I calculated the elastic constant C33, minimum optical phonon frequency and elastic constant C13 of 13 crystals of three elements with PBEsol in VASP, and the results are in the table below. I added the mean atomic mass for comparison. It comes from the formula, not from the calculations.

```
crystal   structure  C33 (GPa)  min. optical phonon at Γ (cm⁻¹)  C13 (GPa)  mean atomic mass (u)
BSbO4      I4_1/amd      588.2                            135.5      161.1                    33
Hf2CO         P-3m1      408.3                            132.6      120.3                    96
Lu2InN3      I4/mmm      358.2                            102.3      107.8                    84
VSiGe        P4/nmm      328.9                            158.1       84.2                    51
HfNbO4        P-4m2      328.1                             60.2       80.6                    56
Hg5Se2S3      I-4m2       67.6                             14.6       53.0                   126
LaYTe3         P3m1       45.3                             57.6       38.6                   122
SrAl2P2    P6_3/mmc      130.3                             52.2       35.6                    41
ScTlTe2      P4/mmm       98.0                           −122.8       32.7                   126
SrCa2P2       P-3m1       49.1                            109.1       31.4                    46
Ca2SbCl        P3m1       50.4                             75.2       20.4                    59
Li6I3N        P-3m1       55.1                             44.4       14.6                    44
Mg2AsI          R3m       28.1                             39.8        9.7                    63
```

BSbO4 has the highest elastic constant C13 in the table, 161.1 GPa, and Mg2AsI the lowest, 9.7 GPa. Crystals with a higher elastic constant C33 mostly have a higher elastic constant C13 as well. Li6I3N and LaYTe3 go against this. The elastic constant C33 of Li6I3N is higher (55.1 GPa against 45.3 GPa), but its elastic constant C13 is lower than that of LaYTe3 (14.6 GPa against 38.6 GPa). Of SrAl2P2 and Hg5Se2S3, SrAl2P2 has the higher elastic constant C33, 130.3 GPa to 67.6 GPa, and still its elastic constant C13 (35.6 GPa) is lower than that of Hg5Se2S3 (53.0 GPa). So this pair breaks the tendency too. Taking the 3 crystals that contain oxygen on their own, their elastic constant C13 averages 120.7 GPa, against 42.8 GPa for the rest. In the phonon table, a negative frequency stands for an imaginary one. It means the structure is not stable in this form.